**Crystals that contain gallium: elastic constant C11, elastic constant C12, effective electron mass and elastic constant C44**

Calculated values (PBE, the unnamed code) of the elastic constant C11, elastic constant C12, effective electron mass and elastic constant C44 for 16 crystals that contain gallium follow.

| crystal | structure | C11 (GPa) | C12 (GPa) | electron mass (mₑ) | C44 (GPa) |
|---|---|---|---|---|---|
| GaCd2CuS4 | I-42m | 79 | 50.9 | 0.10 | 32.2 |
| GaAuGeSe4 | I-4 | 48 | 21.9 | 0.09 | 23.4 |
| Sc4GaN5 | R-3m | 397 | 116.8 | 0.32 | 102.6 |
| AlGaTeO6 | P-42_1m | 255 | 140.6 | 0.28 | 113.8 |
| GaInCu2O4 | P-6m2 | 170 | 79.4 | 0.47 | 23.6 |
| GaInCu2O4 | P-3m1 | 171 | 78.7 | 0.45 | 23.7 |
| Sc2AlGaO6 | R3 | 331 | 159.1 | 0.61 | 76.9 |
| KGaF4 | I-4m2 | 36 | 18.9 | 0.67 | 4.7 |
| ZnGaTlO4 | R3m | 195 | 109.2 | 0.11 | 47.5 |
| RbGaF4 | I-4m2 | 29 | 14.2 | 0.64 | 4.6 |
| ScGa5N6 | P3m1 | 294 | 106.2 | 0.19 | 57.3 |
| AlGa3O6 | R3 | 374 | 159.8 | 0.26 | 81.0 |
| Sc3GaN4 | P-43m | 178 | 125.6 | 0.35 | 69.8 |
| Ga2In3P5 | I-4m2 | 121 | 24.8 | 0.06 | 47.7 |
| LaGaIn2O6 | R3 | 240 | 127.4 | 0.25 | 47.5 |
| AlGaAg2Te4 | I-4 | 57 | 33.9 | 0.07 | 22.6 |

In this table, elastic constant C44 and effective electron mass show no clear relation. Compare GaAuGeSe4 and GaInCu2O4 (P-6m2): elastic constant C44 23.4 GPa and 23.6 GPa, effective electron mass 0.09 mₑ and 0.47 mₑ. Similar in one, clearly apart in the other. Effective electron mass ranges from 0.06 mₑ for Ga2In3P5 to 0.67 mₑ for KGaF4.